# Films with (010) faces: mean nearest-neighbour distance and surface energy

The following mean nearest-neighbour distance and surface energy values were obtained from UPET calculations with PET-OMat-S. The set comprised 12 films with (010) faces.

```
crystal          crystal structure    film  mean nearest-neighbour distance (Å)  surface energy (J/m²)
AlGa2InP4(010)                  Cm   5.9 Å                                 2.38                  0.673
Ge2BiSbTe5(010)                 Cm   9.2 Å                                 2.85                  0.138
Mn2Fe3(010)                   Fmmm   3.9 Å                                 2.37                  2.392
CaLa5(010)                    C2/m   3.8 Å                                 3.50                  0.825
Nb2Cr2CN(010)               P2_1/m   6.1 Å                                 2.01                  2.678
Pb5TeS4(010)                  C2/m   8.6 Å                                 2.79                  0.217
CrFeB2(010)                 Pmc2_1   4.1 Å                                 1.89                  3.107
AlBN2(010)                  Pmc2_1  10.1 Å                                 1.66                  2.761
PdPtGe2(010)                Pmc2_1  12.5 Å                                 2.49                  1.349
Ca2Cu(010)                    Pnma   6.2 Å                                 2.79                  0.596
Zr2CN(010)                    C2/m   4.9 Å                                 2.24                  2.952
PdPtSi(010)                   Amm2  14.9 Å                                 2.42                  1.666
```

The upper end of the mean nearest-neighbour distance range was 3.50 Å, for CaLa5(010). The lower end was 1.66 Å, for AlBN2(010). A higher surface energy mostly went together with a smaller mean nearest-neighbour distance. CaLa5(010) and Pb5TeS4(010) went against this trend. CaLa5(010) had the higher surface energy of the two (0.825 J/m² against 0.217 J/m²), yet its mean nearest-neighbour distance was larger: 3.50 Å against 2.79 Å. Comparing PdPtGe2(010) with AlGa2InP4(010) gave one more exception. For PdPtGe2(010), the surface energy was higher (1.349 J/m² as opposed to 0.673 J/m²), whereas the mean nearest-neighbour distance was larger (2.49 Å as opposed to 2.38 Å).